**Results for films that contain niobium: density of states near the Fermi level, work function and surface energy**

The table below lists the density of states near the Fermi level, work function and surface energy of 13 films that contain niobium, all calculated with PBEsol in GPAW 26.7.0.

| crystal | crystal structure | film | DOS within 0.2 eV of the Fermi level (states/eV per atom) | work function (eV) | surface energy (J/m²) |
|---|---|---|---|---|---|
| TaNbSe8(100) | P422 | 17.6 Å | 0.3 | 5.320 | 0.1 |
| NbCo6Ge6(10-11) | P6/mmm | 11.2 Å | 0.7 | 4.899 | 1.8 |
| NbSiC2(11-20) | R3m | 9.6 Å | 0.3 | 4.005 | 1.9 |
| NbAl(010) | Cmmm | 6.4 Å | 0.7 | 4.162 | 2.0 |
| Ta2NbGe6(001) | C222 | 20.3 Å | 0.6 | 4.414 | 2.0 |
| ZrNb3(010) | Cmmm | 4.8 Å | 1.5 | 4.481 | 2.0 |
| Nb2Al(11-20) | P6_3/mmc | 7.0 Å | 0.9 | 4.579 | 2.2 |
| NbW2MoSi8(010) | Cmmm | 7.9 Å | 0.5 | 4.432 | 2.5 |
| Ti2NbN3(001) | Immm | 9.1 Å | 0.4 | 3.516 | 2.7 |
| TaNbN2(11-20) | P-6m2 | 8.9 Å | 0.4 | 4.054 | 2.9 |
| NbW(010) | Cmmm | 13.5 Å | 0.8 | 4.681 | 2.9 |
| NbMo(100) | Cmmm | 12.8 Å | 1.0 | 3.825 | 3.4 |
| Ta5NbN6(10-10) | P-62m | 13.5 Å | 0.4 | 4.668 | 3.6 |

In this table, the density of states near the Fermi level shows no clear dependence on the surface energy. Averaged over the 4 crystals that contain tantalum, the density of states near the Fermi level is 0.4 states/eV per atom. For the remaining crystals it is 0.8 states/eV per atom.